For 14 crystals of three elements, the table gives density of states near the Fermi level and Fermi velocity as calculated with MS2 in GPAW. All structures come from an earlier relaxation with PBEsol, a different method. Mean atomic masses are taken from the formula and are not results of the calculations.

```
crystal     structure  DOS within 0.2 eV of the Fermi level (states/eV per atom)  mean atomic mass (u)  mean Fermi velocity (×10⁵ m/s)
ScInAu2       Heusler                                                       0.42                 138.4                           7.569
Hf2GeSn           R3m                                                       0.60                 137.1                           2.752
Au2BrCl          Amm2                                                       0.17                 127.3                           3.661
MgScAu2       Heusler                                                       0.47                 115.8                           7.939
GeSn2Sb            Cm                                                       0.44                 108.0                           9.561
WSiGe            I4mm                                                       0.15                  94.9                           5.033
TiTaGe2          Pmm2                                                       0.43                  93.5                           6.052
TaNiSi   half-Heusler                                                       0.69                  89.2                           3.977
In2AsP           R-3m                                                       0.50                  83.9                           6.830
GaCuAg           I4mm                                                       0.24                  80.4                          11.411
Li2AuGe         F-43m                                                       0.25                  70.9                           9.960
LiCo2Ge       Heusler                                                       0.35                  49.4                           5.936
Li2AgGe         F-43m                                                       0.26                  48.6                           9.674
MoSiC2            R3m                                                       0.37                  37.0                           3.192
```

Of the crystals in the table, GaCuAg has the highest Fermi velocity, 11.411 ×10⁵ m/s, and Hf2GeSn the lowest Fermi velocity, 2.752 ×10⁵ m/s. Across the table, the Fermi velocity and the density of states near the Fermi level vary without a clear connection. On average, the Fermi velocity is 4.067 ×10⁵ m/s for the 3 crystals that contain silicon and 7.395 ×10⁵ m/s for the others.